# Formation energies for crystals of two elements

For 19 crystals of two elements, I calculated the formation energies with PBEsol, using Quantum ESPRESSO 7.5. The values are collected below. Unlike the other columns, the mean atomic mass is taken from the formula rather than from any calculation.

```
crystal,mean atomic mass (u),formation energy (eV/atom)
BiSb (CsCl type),165.4,0.14
CuRu (WC type),82.3,0.34
Si5Ge (Imm2),35.5,0.01
SrAl2 (cubic Laves),47.2,-0.28
PbS (rock salt),119.6,-0.56
MgO (P6_3/mmc),20.2,-2.72
TiSn2 (I4/mcm),95.1,-0.29
NiCu (CsCl type),61.1,0.09
SiSn (NiAs type),73.4,0.33
Ge11C (P3m1),67.6,0.23
Ta5Co11 (P4mm),97.1,-0.14
Zr3As4 (I-43d),81.9,-1.01
Si2Ge (Pm),42.9,0.30
V2O5 (Pbam),26.0,-2.31
Zr2Al (I4/mcm),69.8,-0.32
Si5Ge (I-4m2),35.5,0.01
Mg2Cu (P6_222),37.4,-0.09
Al3Ni2 (P-3m1),39.7,-0.61
MnCo2 (Fmmm),57.6,0.15
```

Of the crystals listed, CuRu has the highest formation energy, at 0.34 eV/atom, while MgO has the lowest, at −2.72 eV/atom. Within this table, knowing the formation energy of a crystal tells one little about its mean atomic mass.